Outward shift of the neighbours, defect formation energy and maximum shift of a host atom in point defects in crystals that contain antimony

This table reports calculated outward shift of the neighbours, defect formation energy and maximum shift of a host atom for 16 point defects in crystals that contain antimony. The calculations used PBEsol in VASP.

```
crystal	crystal structure	defect	mean outward shift of neighbours (Å)	defect formation energy (eV)	max. shift of a host atom (Å)
La2BiSb	R-3m	Sb vacancy, cell of 27 atoms	0.06	3.2	0.064
B2SbAs	R3m	B vacancy (next to 3 As and 1 Sb), cell of 27 atoms	-0.03	1.5	0.248
GaBSbN	P3m1	Ga-on-Sb antisite, cell of 36 atoms	-0.06	-0.5	0.223
SrCd2Sb2	P-3m1	Cd-on-Sb antisite, cell of 30 atoms	-0.03	1.9	0.115
GaIn2Sb3	P3m1	Ga vacancy, cell of 23 atoms	-0.35	2.0	0.915
In4Sb3P	P-4m2	Sb-on-P antisite, cell of 32 atoms	0.19	0.0	0.193
Bi2Sb2Te5S	–	Te vacancy (site 3 of 5), sheet, cell of 19 atoms	-0.09	1.1	0.182
GaIn2SbAs2	P3m1	As-on-Sb antisite, cell of 24 atoms	-0.12	-0.4	0.162
In3SbAs2	Cm	In vacancy (site 5 of 6), cell of 23 atoms	-0.24	3.1	0.316
Al3Sb2As	Imm2	Sb vacancy, cell of 29 atoms	-0.35	3.2	0.703
In3SbPN	P3m1	N vacancy, cell of 23 atoms	-0.12	-1.2	1.114
AlIn3Sb3As	R3m	As-on-Al antisite, cell of 32 atoms	0.05	0.3	0.394
Al2GaInSb4	P3m1	In-on-Ga antisite, cell of 32 atoms	0.11	0.1	0.159
Al2In4Sb3P3	P3m1	P vacancy (site 2 of 3), cell of 35 atoms	-0.34	2.4	0.674
In6SbAs2P3	P-4m2	In-on-As antisite, cell of 24 atoms	0.12	2.0	0.136
GaSb3Te2Se4	–	Sb vacancy (site 1 of 3), sheet, cell of 19 atoms	-0.08	2.0	0.216
```

The As-on-Sb antisite in GaIn2SbAs2 and the In-on-Ga antisite in Al2GaInSb4 have nearly the same maximum shift of a host atom (0.162 Å and 0.159 Å), but their outward shift of the neighbours differs clearly: -0.12 Å against 0.11 Å. Crystals with a larger maximum shift of a host atom tend to have a smaller outward shift of the neighbours. The As-on-Al antisite in AlIn3Sb3As and the As-on-Sb antisite in GaIn2SbAs2 run counter to this trend. The maximum shift of a host atom is 0.394 Å for the As-on-Al antisite in AlIn3Sb3As and 0.162 Å for the As-on-Sb antisite in GaIn2SbAs2, whereas the outward shift of the neighbours is 0.05 Å and -0.12 Å, so that the outward shift of the neighbours of the As-on-Al antisite in AlIn3Sb3As is larger despite its larger maximum shift of a host atom. The defects are neutral, and their energies refer to atoms exchanged with the pure elements.